## Point defects in crystals that contain iron: maximum atomic spin moment and density of states near the Fermi level

This section reports maximum atomic spin moment and density of states near the Fermi level of 7 point defects in crystals that contain iron, computed with optB86b-vdW in VASP. The calculations were performed on structures previously relaxed with PBEsol.

| crystal | crystal structure | defect | max. spin moment of an atom (μB) | DOS within 0.4 eV of the Fermi level (states/eV per atom) |
|---|---|---|---|---|
| FeNiPt2 | P4/mmm | 25% Co | 3.05 | 1.1 |
| Fe11Si5 | Pm-3m | Sb-doped, cell of 32 atoms | 2.58 | 0.8 |
| FeNi | C2 | 16.7% Co | 2.58 | 1.0 |
| Fe3Pt | Cu3Au type | Pb-doped, cell of 32 atoms | 2.49 | 1.2 |
| TiFeH2 | Cmmm | 25% Al | 1.14 | 0.6 |
| NaFe4Sb12 | Im-3 | 12.5% Ni | 0.76 | 0.7 |
| Fe | hcp | Cu-doped, cell of 36 atoms | 0.27 | 1.3 |

No clear relation between the maximum atomic spin moment and the density of states near the Fermi level is apparent in this table. The highest density of states near the Fermi level in the table belongs to Cu-doped Fe (1.3 states/eV per atom), the lowest to TiFeH2 with 25% Al (0.6 states/eV per atom).